The table lists the effective hole mass, band gap and effective electron mass of 6 crystals that contain aluminium, calculated with WC in GPAW 26.7.0. Before the calculations, the structures were relaxed using r2SCAN.

| crystal | hole mass (mₑ) | band gap (eV) | electron mass (mₑ) |
|---|---|---|---|
| AlB2SbP2 (P3m1) | 0.3 | 0.419 | 0.36 |
| Al3In3WO12 (R3) | 7.2 | 2.800 | 0.35 |
| AlGaAg2S4 (I-4) | 0.6 | 1.398 | 0.18 |
| LiAlSe2 (Pna2_1) | 0.7 | 3.033 | 0.25 |
| AlGaAg2Se4 (I-4) | 0.2 | 0.668 | 0.09 |
| AlInP2 (P-4m2) | 0.2 | 1.312 | 0.21 |

On the whole, the effective hole mass rises with the band gap. AlInP2 and AlB2SbP2 run against this: AlInP2 has the larger band gap (1.312 eV against 0.419 eV), yet its effective hole mass is smaller, 0.2 mₑ against 0.3 mₑ.